Using SevenNet with SevenNet-l3i5, I obtained the substitution energy, distance to the site's neighbours and change in volume per atom of 12 point defects in crystals that contain copper, listed in the table below.

```
crystal     crystal structure                      defect  substitution energy (eV)  mean distance to neighbours (Å)  change in volume (%)
Ba2CuO3                  Immm   N-doped, cell of 30 atoms                      3.96                           1.9949                 0.487
Cu2ZnSnSe4                I-4  Te-doped, cell of 32 atoms                      1.55                           2.8972                 2.864
Zn2AlCuTe4              I-42m  Pb-doped, cell of 40 atoms                      1.11                           2.9944                 2.061
Cu2PS4                  I-42m  As-doped, cell of 56 atoms                      0.98                           2.2136                 0.525
AlCoCu           half-Heusler  In-doped, cell of 24 atoms                      0.94                           2.4706                 1.926
ScCuSi                  P-62m  Ta-doped, cell of 27 atoms                      0.84                           2.9632                -1.508
Al5Cu                   P-3m1  Ge-doped, cell of 24 atoms                      0.33                           2.7963                 0.411
GaCuHg2Se4                I-4  Zn-doped, cell of 40 atoms                      0.32                           2.4846                -0.120
Al4CuRh                  I422  Mn-doped, cell of 24 atoms                      0.20                           2.5261                 0.153
NiCu6Pt                P4/mmm  Zn-doped, cell of 32 atoms                     -0.38                           2.5914                 0.428
Al4CuW                   Cmme  Fe-doped, cell of 36 atoms                     -0.44                           2.5306                -0.643
Cu3SbS4                 I-42m  Ti-doped, cell of 32 atoms                     -3.08                           2.3104                -1.893
```

Looking at the changes in volume per atom and substitution energies together, a larger change in volume per atom is mostly accompanied by a higher substitution energy. For Zn-doped NiCu6Pt and Ta-doped ScCuSi, the trend is reversed: Zn-doped NiCu6Pt has the larger change in volume per atom of the two (0.428 % and -1.508 %), but the substitution energy of Zn-doped NiCu6Pt (-0.38 eV) is lower than that of Ta-doped ScCuSi (0.84 eV). I obtain the highest substitution energy for N-doped Ba2CuO3, with 3.96 eV, and the lowest for Ti-doped Cu3SbS4, with -3.08 eV. The defects are neutral, and their energies are for atoms exchanged with the pure elements.